The table below lists the entropy at 298 K, Young's modulus and band gap of 6 crystals of space group Fm-3m that contain barium, all calculated with PBEsol in Quantum ESPRESSO 7.5.

```
crystal    entropy at 298 K (J/(K·mol of atoms))  Young's modulus (GPa)  band gap (eV)
K3Ba                                       61.56                      4           0.00
Ba3Sr                                      60.79                     15           0.00
BaSr3                                      56.79                     16           0.00
Ba2RuH6                                    16.63                     55           1.77
Ba2MgWO6                                   22.32                    202           2.94
Ba2NbAlO6                                  19.86                    259           3.07
```

At the top stands Ba2NbAlO6, whose Young's modulus of 259 GPa is the highest in the table. At the other end lies K3Ba, at 4 GPa. Sorting the table by band gap reveals a broad trend: crystals with a larger band gap mostly have a higher Young's modulus too.

As a rule, PBEsol underestimates band gaps compared with measurement.